### Mean nearest-neighbour distance, formation energy and density of states near the Fermi level of crystals that contain silicon

Using VASP 6.6.1 at the PBEsol level, we calculated the mean nearest-neighbour distance, formation energy and density of states near the Fermi level of 18 crystals that contain silicon. The values are listed below. No calculation was needed for the mean atomic mass, which is obtained from the formula.

| crystal | mean nearest-neighbour distance (Å) | mean atomic mass (u) | formation energy (eV/atom) | DOS within 0.2 eV of the Fermi level (states/eV per atom) |
|---|---|---|---|---|
| TiPt4Si3 (Pm) | 2.412 | 114.06 | -0.717 | 0.35 |
| Ta2Ru3MoSi3 (Amm2) | 2.485 | 93.92 | -0.584 | 0.67 |
| VPd3Pt2Si3 (Pm) | 2.434 | 93.85 | -0.629 | 0.52 |
| ZrTaSiGe (Pmm2) | 2.652 | 93.22 | -0.419 | 0.43 |
| La2AuSi3Ge3 (Amm2) | 2.579 | 86.33 | -0.452 | 0.27 |
| YCd3Si2 (P6/mmm) | 2.878 | 80.38 | 0.053 | 0.45 |
| Pd3Si2 (P-3m1) | 2.472 | 75.09 | -0.541 | 0.49 |
| ZrHfPd2Si4 (Pm) | 2.500 | 74.36 | -0.571 | 0.37 |
| Nb2CuAuSi4 (P-4m2) | 2.572 | 69.83 | -0.467 | 0.18 |
| LaMnSi2 (P4/mmm) | 2.599 | 62.50 | -0.361 | 0.81 |
| Ti3MoSi2Ge2 (Pmm2) | 2.625 | 55.12 | -0.462 | 0.51 |
| ZnCoSi2As2 (R3m) | 2.419 | 55.05 | 0.026 | 0.46 |
| Ti3NbSi2Ge2 (Pmmm) | 2.596 | 54.74 | -0.507 | 0.61 |
| ZrSi2Ge2C (P3m1) | 2.209 | 50.78 | 0.115 | 0.47 |
| AlMoSi (P3_212) | 2.573 | 50.34 | -0.457 | 0.51 |
| CrFe2Si (Heusler) | 2.393 | 47.94 | -0.340 | 1.44 |
| CoRuSi4 (R-3m) | 2.303 | 45.39 | -0.450 | 0.35 |
| Ca2Si (P6_3/mmc) | 3.068 | 36.08 | -0.450 | 0.09 |

- Of the crystals in the table, CrFe2Si has the highest density of states near the Fermi level (1.44 states/eV per atom) and Ca2Si the lowest density of states near the Fermi level (0.09 states/eV per atom).
- Knowing the mean nearest-neighbour distance of a crystal in this table tells us little about its density of states near the Fermi level.
- ZnCoSi2As2 and CrFe2Si have nearly the same mean nearest-neighbour distance (2.419 Å and 2.393 Å), but clearly different values of density of states near the Fermi level: 0.46 states/eV per atom and 1.44 states/eV per atom.